We used UPET 0.3.1 with PET-OMat-S+D3(BJ) to calculate the defect formation energy and outward shift of the neighbours of 10 point defects in crystals that contain tin. The table shows the values.

```
crystal    crystal structure                                            defect  defect formation energy (eV)  mean outward shift of neighbours (Å)
HfSnS4                  Imma               Hf-on-Sn antisite, cell of 24 atoms                         -3.60                                -0.038
SiGeSnN4                  Cm               Ge-on-Sn antisite, cell of 28 atoms                         -0.84                                -0.091
Sn4SeS7                   Pm  Se-on-S antisite (site 7 of 7), cell of 24 atoms                          0.28                                 0.020
SnSe2                      –        Sn-on-Se antisite, sheet, cell of 36 atoms                          1.62                                 0.175
PtSnSe2S2               P3m1               Se-on-Pt antisite, cell of 24 atoms                          1.76                                 0.147
TiSn2Se6               P-3m1               Sn-on-Ti antisite, cell of 36 atoms                          2.10                                 0.128
PtSnS4                 P-3m1        S vacancy (next to 3 Pt), cell of 23 atoms                          2.30                                 0.032
Si7SnC8                   Pm        Si vacancy (site 5 of 7), cell of 31 atoms                          6.53                                 0.294
Zn2GeSnO6                 R3                      Ge vacancy, cell of 39 atoms                         10.00                                 0.250
Mg2SiSnN4                I-4                      Si vacancy, cell of 31 atoms                         11.97                                 0.303
```

In general, a larger outward shift of the neighbours goes with a higher defect formation energy, with some exceptions. Compare the Sn-on-Se antisite in SnSe2 and the S vacancy in PtSnS4. The outward shift of the neighbours is 0.175 Å for the Sn-on-Se antisite in SnSe2 and 0.032 Å for the S vacancy in PtSnS4. The defect formation energy of the Sn-on-Se antisite in SnSe2, 1.62 eV, is nevertheless lower than that of the S vacancy in PtSnS4, 2.30 eV. The mean defect formation energy is 0.18 eV over the 4 crystals that contain sulfur and 5.23 eV over the remaining ones. All defects are neutral, and their energies refer to exchange of atoms with the pure elements.